The following table gives calculated values of bulk modulus, Young's modulus and maximum zone-centre phonon frequency without LO shift for 11 crystals that contain platinum. All calculations used PET-OMat-S and were run in UPET.

| crystal | structure | bulk modulus (GPa) | Young's modulus (GPa) | max. phonon at Γ, no LO shift (cm⁻¹) |
|---|---|---|---|---|
| PtRu3Si3Ge | Pm | 195.8 | 238.4 | 406 |
| MnCoNi3Pt3 | Pmm2 | 173.4 | 230.7 | 245 |
| MnFeNi9Pt | P4mm | 185.2 | 230.2 | 278 |
| VPtSi | P-62m | 175.0 | 214.1 | 411 |
| Ni5Pt2IrSi8 | Pm | 172.4 | 194.1 | 418 |
| MnFe2Ni4Pt | Pmm2 | 154.8 | 193.4 | 271 |
| CaZrPt4 | F-43m | 166.8 | 182.0 | 240 |
| Fe3Pd3Pt2 | P-4m2 | 142.1 | 163.0 | 206 |
| Hf2PtWSi4 | Pm | 159.2 | 157.5 | 406 |
| Ti4Pt3RuSi8 | Pm | 134.1 | 115.8 | 436 |
| ZrPtGe2 | Pmn2_1 | 113.7 | 77.0 | 227 |

As a rule, though not without exception, a crystal with a higher Young's modulus also has a higher bulk modulus. Compare MnCoNi3Pt3 and MnFeNi9Pt: the Young's modulus is 230.7 GPa for MnCoNi3Pt3 and 230.2 GPa for MnFeNi9Pt, so MnCoNi3Pt3 has the higher Young's modulus. Its bulk modulus, however, is lower: 173.4 GPa against 185.2 GPa. The 3 crystals that contain manganese have a mean Young's modulus of 218.1 GPa. The others have a mean of 167.7 GPa. Reading down the Young's modulus column, the highest value is that of PtRu3Si3Ge, 238.4 GPa, and the lowest value is that of ZrPtGe2, 77.0 GPa.